Computed surface energy and mean nearest-neighbour distance of films with (110) faces

Using the chgnet package and CHGNet 0.3.0+D3(BJ), we determined the surface energy and mean nearest-neighbour distance of 8 films with (110) faces. The table summarizes these results.

```
crystal,crystal structure,film,surface energy (J/m²),mean nearest-neighbour distance (Å)
LiAgTe(110),half-Heusler,6.9 Å,0.449,2.7525
ZnSe(110),zinc blende,15.9 Å,0.514,2.4334
AlSb(110),zinc blende,6.6 Å,0.542,2.6245
GaP(110),zinc blende,3.8 Å,0.673,2.3300
MgSiAs2(110),I-42d,6.3 Å,0.686,2.3680
BeSe(110),zinc blende,7.2 Å,0.718,2.1345
TaBiO4(110),I4_1/amd,10.6 Å,0.757,1.9325
Sc2Si2O7(110),C2/m,15.1 Å,0.927,1.7139
```

Of the crystals listed, LiAgTe(110) had the largest mean nearest-neighbour distance (2.7525 Å) and Sc2Si2O7(110) the smallest (1.7139 Å). Across the table, the mean nearest-neighbour distance mostly decreased where the surface energy increased. Against this tendency, the surface energy of AlSb(110) (0.542 J/m²) exceeded that of ZnSe(110) (0.514 J/m²), while the mean nearest-neighbour distance of AlSb(110), at 2.6245 Å, was larger than that of ZnSe(110), at 2.4334 Å.